Table of band gap and effective hole mass for crystals that contain tin

Below are 9 crystals that contain tin with their band gap and effective hole mass. The values come from revPBE calculations in GPAW. Structural relaxation had been carried out beforehand with PBE. The mean atomic mass is fixed by the formula and is not an output of the calculations.

```
crystal     structure  band gap (eV)  mean atomic mass (u)  hole mass (mₑ)
Ge2Sn2Te3S         Cm          0.464                  99.7            0.13
Sc2Sn2Te5          Cm          0.658                 107.3            0.22
Sc2GeSnTe5         Cm          0.608                 102.1            0.22
SnC7            P-43m          1.490                  25.3            0.37
Si7SnC8            Pm          1.512                  25.7            0.67
Cd3Sn3Se5S       P3m1          0.623                  93.4            0.90
Zn2SiSnN4          Pc          1.503                  41.7            0.93
ZrHf2SnO8       I-42m          3.572                  57.9            1.53
SiGeSn2O8        Cmm2          0.980                  38.8            1.65
```

SiGeSn2O8 has the largest effective hole mass in the table (1.65 mₑ) and Ge2Sn2Te3S the smallest (0.13 mₑ). On the whole, the effective hole mass is larger where the band gap is larger. The tendency does not hold for Si7SnC8 and SiGeSn2O8. Although Si7SnC8 has the larger band gap of the two (1.512 eV, 0.980 eV), its effective hole mass of 0.67 mₑ is smaller than the 1.65 mₑ of SiGeSn2O8.

Calculations of this kind do not show whether all of these crystals can be made, and some exist only on paper.